Exercise: change in volume per atom, distance to the site's neighbours and density of states near the Fermi level of point defects in crystals that contain oxygen

The change in volume per atom, distance to the site's neighbours and density of states near the Fermi level of 6 point defects in crystals that contain oxygen are given below. These values come from calculations with PBE in Quantum ESPRESSO.

```
crystal,crystal structure,defect,change in volume (%),mean distance to neighbours (Å),DOS within 0.4 eV of the Fermi level (states/eV per atom)
RhO2,P4_2/mnm,"Cl-doped, cell of 24 atoms",4.306,2.21,0.6
Ir3RuO8,Cmmm,12.5% F,2.413,2.11,0.5
IrO2,P4_2/mnm,"F-doped, cell of 24 atoms",1.175,2.10,0.5
NbO,Pm-3m,8.33% Sb,2.663,2.29,0.4
TaNb3O8,Cmmm,"Cl-doped, cell of 24 atoms",3.925,2.52,0.4
ReO3,P6_322,"25% Nb, +1.5% biaxial strain in the (0001) plane",1.658,1.98,0.3
```

Next we compare the change in volume per atom with the distance to the site's neighbours. Crystals with a larger change in volume per atom mostly have a larger distance to the site's neighbours as well. Cl-doped RhO2 and NbO with 8.33% Sb run against this tendency. Although Cl-doped RhO2 has the larger change in volume per atom (4.306 %, compared with 2.663 % for NbO with 8.33% Sb), its distance to the site's neighbours of 2.21 Å is smaller than the 2.29 Å of NbO with 8.33% Sb. Of all the crystals, Cl-doped RhO2 has the largest change in volume per atom, with 4.306 %. At the other end stands F-doped IrO2, with 1.175 %.